Table: entropy at 298 K and Young's modulus for crystals of the Cu3Au type

For 8 crystals of the Cu3Au type I calculated the entropy at 298 K and Young's modulus with PET-OMAD-S, using UPET, and the following table sets out the results. The column with the mean atomic mass needs no calculation, since the formula already fixes it.

```
crystal,entropy at 298 K (J/(K·mol of atoms)),mean atomic mass (u),Young's modulus (GPa)
Au3Pt,44.9,196,79
SnPb3,62.2,185,25
Ir3Ru,32.9,169,639
Ag3Pt,40.1,130,118
Cu3Pt,34.9,96,162
Cu3Sn,39.6,77,94
HfAl3,29.2,65,121
AlCu3,31.2,54,137
```

The entropy at 298 K ranges from 29.2 J/(K·mol of atoms) for HfAl3 up to 62.2 J/(K·mol of atoms) for SnPb3. As a rough rule, the higher the entropy at 298 K, the higher the mean atomic mass, with some exceptions. Not every pair fits. For Cu3Sn and Ir3Ru the entropy at 298 K is 39.6 J/(K·mol of atoms) and 32.9 J/(K·mol of atoms), the mean atomic mass 77 u and 169 u, so Cu3Sn has the lower mean atomic mass in spite of its higher entropy at 298 K. Going down the group in the series Cu3Pt 34.9 J/(K·mol of atoms), Ag3Pt 40.1 J/(K·mol of atoms), Au3Pt 44.9 J/(K·mol of atoms), the entropy at 298 K rises at every step.